Below, 8 crystals of space group Pmmm are compared by their Young's modulus, minimum optical phonon frequency and mean nearest-neighbour distance. Every entry is a calculated result, obtained with PET-MAD-S 1.6 in UPET.

\begin{tabular}{lrrr}
\hline
crystal & Young's modulus (GPa) & min. optical phonon at Γ (cm⁻¹) & mean nearest-neighbour distance (Å) \\
\hline
ZrVSi2 & 160 & -149.11 & 2.65 \\
ZnAl6Pd & 114 & 96.19 & 2.71 \\
Ti2NbRu4Mo & 176 & -47.58 & 2.66 \\
Zr3GeO8 & 252 & 61.47 & 2.02 \\
TiVSi2 & 181 & 87.24 & 2.56 \\
Ca3La3Sn2 & 46 & 36.35 & 3.51 \\
BaLaAu10 & 24 & 23.53 & 2.87 \\
HfVSi2 & 155 & -140.31 & 2.62 \\
\hline
\end{tabular}

The table shows a tendency for the mean nearest-neighbour distance to decrease as the Young's modulus increases. Ti2NbRu4Mo and HfVSi2 run against this tendency. Ti2NbRu4Mo has the higher Young's modulus (176 GPa against 155 GPa), yet its mean nearest-neighbour distance is larger (2.66 Å against 2.62 Å). Down the group, the Young's modulus falls at each step: TiVSi2 181 GPa, ZrVSi2 160 GPa, HfVSi2 155 GPa. The Young's modulus ranges from 24 GPa for BaLaAu10 to 252 GPa for Zr3GeO8.

In this table, an imaginary frequency is written as a negative one. Any negative entry therefore signals an instability of the structure in this form.